# Computed maximum shift of a host atom, outward shift of the neighbours and defect formation energy across point defects in crystals that contain niobium

The table below lists the maximum shift of a host atom, outward shift of the neighbours and defect formation energy of 11 point defects in crystals that contain niobium. All values were calculated with PET-OMat-S in UPET.

\begin{tabular}{lrrrrr}
\hline
crystal & crystal structure & defect & max. shift of a host atom (Å) & mean outward shift of neighbours (Å) & defect formation energy (eV) \\
\hline
TaNb2CN2 & P-6m2 & Nb-on-Ta antisite, +1.5\% biaxial strain in the (0001) plane, cell of 24 atoms & 0.021 & 0.02 & 0.17 \\
ZrNbC2 & R-3m & C vacancy, cell of 27 atoms & 0.123 & 0.09 & 0.58 \\
Ti2TaNbRu4 & P4/mmm & Nb vacancy, cell of 31 atoms & 0.084 & -0.01 & 0.97 \\
Nb5Ge3 & I4/mcm & Nb vacancy (4-fold site), cell of 31 atoms & 0.210 & -0.21 & 1.54 \\
TaNbAl6 & C2/m & Al vacancy (next to 8 Al, 1 Nb and 3 Ta), cell of 23 atoms & 0.109 & -0.04 & 2.24 \\
TiNb3Co8 & P-4m2 & Nb vacancy (next to 12 Co and 4 Nb), cell of 23 atoms & 0.291 & -0.05 & 2.34 \\
TiNbCN & R3m & Nb vacancy, cell of 27 atoms & 0.138 & 0.02 & 3.23 \\
TaNb2N3 & P-62m & N vacancy, cell of 35 atoms & 0.016 & 0.01 & 3.70 \\
Ta2Nb4AsP5 & Cm & P vacancy (site 2 of 5), cell of 35 atoms & 0.054 & 0.01 & 4.13 \\
TaNb2P3 & P-6m2 & P vacancy (next to 6 Nb), cell of 23 atoms & 0.048 & 0.02 & 4.18 \\
NbFeSb & half-Heusler & Sb-on-Fe antisite, cell of 24 atoms & 0.295 & 0.22 & 7.13 \\
\hline
\end{tabular}

If you sort the entries by defect formation energy, the maximum shift of a host atom does not follow any clear pattern.